A data brief on crystals with the fcc structure: density and lattice parameter a

The density and lattice parameter a shown for the following 10 crystals with the fcc structure were obtained by calculation, with PET-MAD-S 1.6 as the method and UPET as the code.

\begin{tabular}{lrr}
\hline
crystal & density (g/cm³) & a (Å) \\
\hline
W & 18.90 & 4.01 \\
Ta & 16.13 & 4.21 \\
Mo & 9.98 & 4.00 \\
Cd & 8.76 & 4.40 \\
Mn & 8.68 & 3.48 \\
Ac & 8.29 & 5.67 \\
Nb & 8.18 & 4.23 \\
Sb & 7.46 & 4.77 \\
Sn & 7.25 & 4.77 \\
K & 0.85 & 6.74 \\
\hline
\end{tabular}

At 6.74 Å, the lattice parameter a of K is the largest in the set. At the other end is Mn, with 3.48 Å. Crystals with a larger lattice parameter a tend to have a lower density. The trend does not hold for Ta and Mn. Although Ta has a larger lattice parameter a (4.21 Å versus 3.48 Å), its density is higher, at 16.13 g/cm³ compared with 8.68 g/cm³. The crystals Ta and Nb have nearly the same lattice parameter a (4.21 Å and 4.23 Å), but clearly different values of the density: 16.13 g/cm³ and 8.18 g/cm³.